The table below lists the maximum gap near the Fermi level and maximum atomic spin moment of 9 point defects in crystals that contain hafnium. All values were calculated with r2SCAN in the unnamed plane-wave code.

<table>
<tr><th>crystal</th><th>crystal structure</th><th>defect</th><th>max. gap near the Fermi level (eV)</th><th>max. spin moment of an atom (μB)</th></tr>
<tr><td>HfSn3S8</td><td>R-3m</td><td>far pair of P dopants, cell of 48 atoms</td><td>0.49</td><td>0.46</td></tr>
<tr><td>Zr3Hf3N8</td><td>Imm2</td><td>Zr vacancy (6-fold site), cell of 27 atoms</td><td>0.59</td><td>0.44</td></tr>
<tr><td>HfTi2VO8</td><td>Pm</td><td>Hf-on-Ti antisite (site 2 of 2), cell of 24 atoms</td><td>0.79</td><td>0.79</td></tr>
<tr><td>ZrHfTi2O8</td><td>Cmm2</td><td>12.5% V</td><td>0.97</td><td>0.80</td></tr>
<tr><td>HfSiO4</td><td>I4_1/amd</td><td>12.5% Re</td><td>1.71</td><td>1.36</td></tr>
<tr><td>Hf2SiSnO8</td><td>I-4m2</td><td>Sn vacancy, cell of 47 atoms</td><td>2.33</td><td>0.73</td></tr>
<tr><td>Sr2HfTiO6</td><td>I4/m</td><td>Sr vacancy, cell of 39 atoms</td><td>3.12</td><td>0.10</td></tr>
<tr><td>ZrHf3O8</td><td>I-42m</td><td>Hf vacancy (site 1 of 2), cell of 23 atoms</td><td>3.28</td><td>0.74</td></tr>
<tr><td>ZrHfO4</td><td>I-4m2</td><td>Zr vacancy, cell of 29 atoms</td><td>3.34</td><td>0.67</td></tr>
</table>

The maximum gap near the Fermi level ranges from 0.49 eV for HfSn3S8 (far pair of P dopants) to 3.34 eV for the Zr vacancy in ZrHfO4. No clear connection between the maximum gap near the Fermi level and the maximum atomic spin moment can be seen in these data.